Crystals of four elements: formation energy and volume per atom

We run PBEsol calculations in GPAW on 6 crystals of four elements and collect their formation energy and volume per atom in the table below. We don't compute the mean atomic mass. It follows directly from the chemical formula.

```
crystal     structure  formation energy (eV/atom)  volume per atom (Å³)  mean atomic mass (u)
BaCuSnSe4        I4mm                     -0.5114                26.786                 90.78
Al4In2AsP5       P3m1                     -0.4115                22.431                 47.28
Hf3Ru3BiP2        P-6                     -0.7662                16.267                123.29
Mg2CdWO6         Imm2                     -2.0161                14.860                 44.09
HfTi2TaSi8         Pm                     -0.5845                14.651                 56.65
ZrNbPb2O6        P4/m                     -2.2763                13.484                 69.45
```

If we compare any two crystals, the one with the higher formation energy most often has the larger volume per atom as well. One exception shows up with Al4In2AsP5 and BaCuSnSe4: Al4In2AsP5 has the higher formation energy (-0.4115 eV/atom against -0.5114 eV/atom), and still its volume per atom is smaller, 22.431 Å³ against 26.786 Å³. The volume per atom runs from 13.484 Å³ for ZrNbPb2O6 up to 26.786 Å³ for BaCuSnSe4.